The table lists density, band gap and volume per atom for 9 crystals that contain cadmium, calculated with r2SCAN in the unnamed plane-wave code.

| crystal | structure | density (g/cm³) | band gap (eV) | volume per atom (Å³) |
|---|---|---|---|---|
| CdAu2SiTe4 | I-42m | 7.0 | 0.00 | 30.9 |
| Cd5TeSe3S | Imm2 | 5.4 | 0.91 | 29.3 |
| Cd3HgSe4 | Cm | 6.1 | 0.58 | 29.0 |
| Mg2CdSe3 | Cc | 4.1 | 2.47 | 27.1 |
| Zn3Cd3TeSe3S2 | P31m | 5.2 | 1.44 | 25.5 |
| Zn2CdSb2P4 | P-42m | 4.6 | 0.00 | 24.4 |
| CdSiAsP | I2_12_12_1 | 4.5 | 1.50 | 22.5 |
| CdP2 | I4_122 | 4.3 | 0.99 | 22.4 |
| Cd3Ni3Au2 | Pmmm | 12.2 | 0.00 | 15.5 |

For the 4 entries that contain selenium, the mean band gap comes to 1.35 eV, compared with 0.50 eV for the rest. Crystals whose density is higher tend to have a smaller band gap. An exception: Cd5TeSe3S has the higher density (5.4 g/cm³ against 4.6 g/cm³ for Zn2CdSb2P4) but a larger band gap (0.91 eV against 0.00 eV).